Below are the elastic constant C44 and volume per atom of 10 crystals that contain bismuth. They were calculated with SevenNet-0. The program was SevenNet.

```
crystal              C44 (GPa)  volume per atom (Å³)
NaBi2 (cubic Laves)       7.84                34.647
Co7Ag2Sn2Bi (P3m1)       10.03                14.583
ScRuBi2O6 (R3)           43.06                13.370
Al2In2BiAs3 (R3m)        14.90                28.353
GdPtBi (P4_2/mmc)        17.04                26.701
Ag2BiSb (P-6m2)           9.15                25.362
LaAl2BiO6 (P4/mmm)      121.52                10.941
Li3Bi (Fm-3m)            15.20                18.820
LiSn2BiO6 (R3)           54.20                13.010
InNi2CuBi (P3m1)         18.66                17.405
```

The table shows a tendency. The elastic constant C44 mostly falls as the volume per atom grows. GdPtBi and Co7Ag2Sn2Bi go against this tendency. The volume per atom of GdPtBi is larger, at 26.701 Å³ against 14.583 Å³. Yet its elastic constant C44 is higher, at 17.04 GPa against 10.03 GPa.

Al2In2BiAs3 and Ag2BiSb form another exception. Al2In2BiAs3 has the larger volume per atom, at 28.353 Å³ against 25.362 Å³. Yet its elastic constant C44 is higher, at 14.90 GPa against 9.15 GPa. Consider the 3 crystals that contain oxygen. Their volume per atom has a mean of 12.440 Å³. The other crystals have a mean volume per atom of 23.696 Å³.